### Formation energy and volume per atom of crystals that contain indium

Below are 15 crystals that contain indium. Their formation energy and volume per atom were calculated with PBE. The program was VASP. Note the difference between the columns. The mean atomic mass follows from the formula, not from the calculations.

```
crystal           structure  formation energy (eV/atom)  mean atomic mass (u)  volume per atom (Å³)
InAu2Sn2Sb            P-4m2                      -0.107                 144.7                  26.1
Na2In3Pb3              Pmmm                      -0.099                 126.5                  28.4
Pr2InNi2             P4/mbm                      -0.417                 102.8                  22.1
AlGaIn3Sb4As             Cm                      -0.152                 100.3                  32.3
InNi                 P6/mmm                      -0.191                  86.8                  17.7
In8As3P5                 Pm                      -0.225                  81.1                  27.6
GaInSbN              P222_1                       0.201                  80.1                  22.5
In2CuAgSe2S2             C2                      -0.438                  77.9                  25.2
InTl4AgH8              Cmmm                       0.429                  74.9                  19.2
Mg3In3SiGe               P1                       0.035                  64.8                  23.5
InAgO2                 Pmma                      -0.857                  63.7                  15.9
In2CuO4              spinel                      -1.141                  51.0                  13.2
YGaIn2O6                 R3                      -2.082                  48.4                  12.8
Ga3InO6                  R3                      -1.727                  42.0                  10.8
Y2Sc4Al3GaIn2N12         C2                      -1.039                  37.8                  11.6
```

Crystals with a larger volume per atom mostly have a higher mean atomic mass as well. The tendency does not hold for Mg3In3SiGe and InNi. The volume per atom of Mg3In3SiGe is 23.5 Å³, that of InNi is 17.7 Å³. The mean atomic mass of Mg3In3SiGe is 64.8 u, that of InNi is 86.8 u, so it is lower for Mg3In3SiGe. AlGaIn3Sb4As and InAu2Sn2Sb also depart from the tendency: AlGaIn3Sb4As has the larger volume per atom (32.3 Å³ against 26.1 Å³), yet its mean atomic mass is lower (100.3 u against 144.7 u). The volume per atom ranges from 10.8 Å³ for Ga3InO6 to 32.3 Å³ for AlGaIn3Sb4As.